# Results for point defects in crystals that contain carbon: density of states near the Fermi level, defect formation energy and maximum shift of a host atom

The following table summarises the density of states near the Fermi level, defect formation energy and maximum shift of a host atom obtained so far for 10 point defects in crystals that contain carbon. Every value comes from a calculation with PBEsol, run in the unnamed code.

```
crystal      crystal structure                                             defect  DOS within 0.4 eV of the Fermi level (states/eV per atom)  defect formation energy (eV)  max. shift of a host atom (Å)
Zr2InC                P6_3/mmc                   B interstitial, cell of 33 atoms                                                        0.3                         1.484                            0.1
Zr2Nb3SiCN3                 Cm         Nb vacancy (6-fold site), cell of 29 atoms                                                        0.4                         2.055                            1.1
Nb2Si3C5                  P3m1          C vacancy (site 1 of 5), cell of 39 atoms                                                        0.3                         1.919                            0.6
Zr2SiC                  Pmc2_1                 C-on-Si antisite, cell of 32 atoms                                                        0.3                         0.974                            0.2
Zr5Al2C3                  R-3m                   B interstitial, cell of 31 atoms                                                        0.3                        −0.147                            0.2
CrMoCN                   P-6m2                  C-on-N antisite, cell of 32 atoms                                                        0.4                         1.032                            0.0
Hf8C5                     R-3m          C vacancy (site 1 of 3), cell of 25 atoms                                                        0.5                         3.303                            0.1
Nb6BC3                    Amm2         Nb vacancy (site 4 of 4), cell of 29 atoms                                                        0.4                         3.529                            0.6
TaSi2C3                   P3m1  Ta-on-Si antisite (site 4 of 4), cell of 48 atoms                                                        0.2                         0.736                            0.1
Ta2Nb2C3                   R3m                  Ta interstitial, cell of 29 atoms                                                        0.4                         8.448                            2.2
```

Looking across the table, the defect formation energy and the density of states near the Fermi level mostly move together, so that a higher defect formation energy usually comes with a higher density of states near the Fermi level. This tendency does not hold everywhere. The C vacancy in Nb2Si3C5 has a higher defect formation energy than the C-on-N antisite in CrMoCN (1.919 eV against 1.032 eV), yet its density of states near the Fermi level of 0.3 states/eV per atom is lower than the 0.4 states/eV per atom of the C-on-N antisite in CrMoCN. On average, the defect formation energy is 3.988 eV among the 4 crystals that contain niobium, compared with 1.230 eV among the rest of the table. The highest defect formation energy in the table belongs to the Ta interstitial in Ta2Nb2C3 (8.448 eV), and the lowest to the B interstitial in Zr5Al2C3 (−0.147 eV). The defects are neutral, and their energies refer to atoms exchanged with the pure elements.